## Crystals that contain manganese: maximum atomic spin moment and degree of spin polarisation near the Fermi level

We calculated the maximum atomic spin moment and degree of spin polarisation near the Fermi level for 9 crystals that contain manganese, using AM05 in SIESTA 5.4.2, and collected the results in the table that follows. The geometries used here come from an earlier relaxation with PBE. The mean atomic mass is just the formula worked out, not something the calculations produce.

\begin{tabular}{lrrr}
\hline
crystal & max. spin moment of an atom (μB) & degree of spin polarisation (\%) & mean atomic mass (u) \\
\hline
NaMnP (P4/nmm) & 1.435 & 36.46 & 36.3 \\
BaMn2As2 (I4/mmm) & 2.009 & 18.12 & 79.4 \\
MnSi (P2\_13) & 0.883 & 32.65 & 41.5 \\
Mn3FeP4 (Pm) & 1.365 & 42.59 & 43.1 \\
MnGa (P4/mmm) & 2.542 & 32.09 & 62.3 \\
MnRh2Ge (Heusler) & 3.781 & 8.26 & 83.3 \\
NaMnSb (P4/nmm) & 3.799 & 30.32 & 66.6 \\
Mn3Zn2Al (P4/mmm) & 3.076 & 49.96 & 53.8 \\
MnAu2 (I4/mmm) & 3.999 & 7.66 & 149.6 \\
\hline
\end{tabular}

If you sort by mean atomic mass, the degrees of spin polarisation near the Fermi level tend to drop as you go, so a higher mean atomic mass mostly goes with a lower degree of spin polarisation near the Fermi level. An exception is Mn3Zn2Al: its mean atomic mass is higher than that of NaMnP (53.8 u against 36.3 u), yet its degree of spin polarisation near the Fermi level is higher (49.96 % against 36.46 %). If you run down the column, Mn3Zn2Al has the highest degree of spin polarisation near the Fermi level at 49.96 %, and MnAu2 has the lowest at 7.66 %.